**Results for crystals of space group P-6m2: mean nearest-neighbour distance and density**

We calculated the mean nearest-neighbour distance and density of 7 crystals of space group P-6m2 with MACE-MPA-0, using MACE. The values are collected below. Unlike the other columns, the mean atomic mass needs no calculation and follows from the formula.

| crystal | mean atomic mass (u) | mean nearest-neighbour distance (Å) | density (g/cm³) |
|---|---|---|---|
| NaNbNCl | 41.3 | 2.401 | 4.77 |
| Ga2CdSnO6 | 46.7 | 2.042 | 5.82 |
| NbRu4MoC6 | 55.4 | 2.162 | 9.15 |
| NiCu3 | 62.3 | 2.530 | 8.87 |
| NiCu5 | 62.7 | 2.540 | 8.83 |
| PtRu3 | 124.6 | 2.657 | 14.50 |
| AgAu2Pd | 152.1 | 2.878 | 14.55 |

At the two ends of the mean nearest-neighbour distance range are AgAu2Pd, with 2.878 Å, and Ga2CdSnO6, with 2.042 Å. The mean nearest-neighbour distance mostly follows the mean atomic mass. A crystal whose mean atomic mass is higher usually also has a larger mean nearest-neighbour distance. Ga2CdSnO6 and NaNbNCl break the pattern. Ga2CdSnO6 has the higher mean atomic mass, 46.7 u to 41.3 u, but its mean nearest-neighbour distance is smaller, 2.042 Å to 2.401 Å. A calculated structure is not proof that a crystal can be made. Several of the crystals here are known only from calculations.